### Results for crystals that contain iron: shear modulus and elastic constant C33

The following 11 crystals that contain iron were calculated with EAM. The program was LAMMPS. The table shows their shear modulus and elastic constant C33.

| crystal | structure | shear modulus (GPa) | C33 (GPa) |
|---|---|---|---|
| FeCo2Pd2 | R3m | 56 | 277.6 |
| FeCoPd | P3m1 | 53 | 275.1 |
| FeNiPdPt | R3m | 56 | 271.7 |
| Fe2Co2Ni2PdPt | R3m | 51 | 271.6 |
| Fe5Cu3 | R-3m | 33 | 233.5 |
| FeCoPd2 | P4/mmm | 59 | 217.0 |
| FeCo2Ni4Pt | P-4m2 | 64 | 209.4 |
| FeCoNi2 | I-4m2 | 63 | 190.6 |
| AlFeNi6 | P4/mmm | 62 | 185.7 |
| FeCo2Pd | P4mm | 51 | 179.9 |
| Fe9Pd2Pt | P4/mmm | 43 | 159.1 |

In this table, the shear modulus and the elastic constant C33 show no clear relation. Among these crystals, the elastic constant C33 of FeCo2Pd2 is highest, namely 277.6 GPa. That of Fe9Pd2Pt is lowest, namely 159.1 GPa.